### Band gaps across crystals of space group R3m

In this section we look at 8 crystals of space group R3m, whose band gaps were calculated with revPBE+D3(BJ) in VASP and are given in the table below. Before these calculations were made, the crystal structures had been relaxed with a different method, PBE. Only the mean atomic mass stands apart from the calculated values, because it is determined by the formula. Band gaps calculated with revPBE+D3(BJ) are usually smaller than the measured ones.

```
crystal     mean atomic mass (u)  band gap (eV)
AlBAs2                        47            0.5
Zn2SeS                        60            1.5
GaAlAs2                       62            0.7
MgCdSeS                       62            1.8
AlInAs2                       73            0.5
Ge3Sn                         84            0.0
Cd5Hg3SeS7                    92            0.0
In2SbP                        96            0.0
```

On the whole, crystals with a higher mean atomic mass tend to have a smaller band gap, although the trend is not without exceptions. MgCdSeS is one case that doesn't fit. Its mean atomic mass of 62 u is higher than the 47 u of AlBAs2. Its band gap of 1.8 eV is larger than the 0.5 eV of AlBAs2. Among the crystals, 3 contain sulfur. Their band gap averages 1.1 eV, and that of the others averages 0.3 eV.